# Effective electron mass, mean nearest-neighbour distance and formation energy across crystals of space group Cmcm

This section reports the effective electron mass, mean nearest-neighbour distance and formation energy of 6 crystals of space group Cmcm. The values were computed at the r2SCAN+D3(BJ) level using the unnamed code.

```
crystal  electron mass (mₑ)  mean nearest-neighbour distance (Å)  formation energy (eV/atom)
BaInIO2                 0.4                                 2.45                       -2.14
BaLuIO2                 0.4                                 2.53                       -3.08
AgC2N3                  0.4                                 1.33                        0.36
CuC2N3                  0.4                                 1.29                        0.30
BaPIO2                  1.0                                 2.33                       -2.07
AuC2N3                  0.3                                 1.31                        0.39
```

The mean nearest-neighbour distance and the formation energy tend to move in opposite directions. The tendency does not hold for AgC2N3 and CuC2N3: AgC2N3 has the larger mean nearest-neighbour distance, 1.33 Å against 1.29 Å, but a higher formation energy, 0.36 eV/atom against 0.30 eV/atom.

The mean nearest-neighbour distance ranges from 1.29 Å for CuC2N3 to 2.53 Å for BaLuIO2. Down the group, the mean nearest-neighbour distance does not change in one direction: CuC2N3 1.29 Å, AgC2N3 1.33 Å, AuC2N3 1.31 Å. These calculations say nothing about whether every crystal listed can be made. Some of the crystals exist only on paper.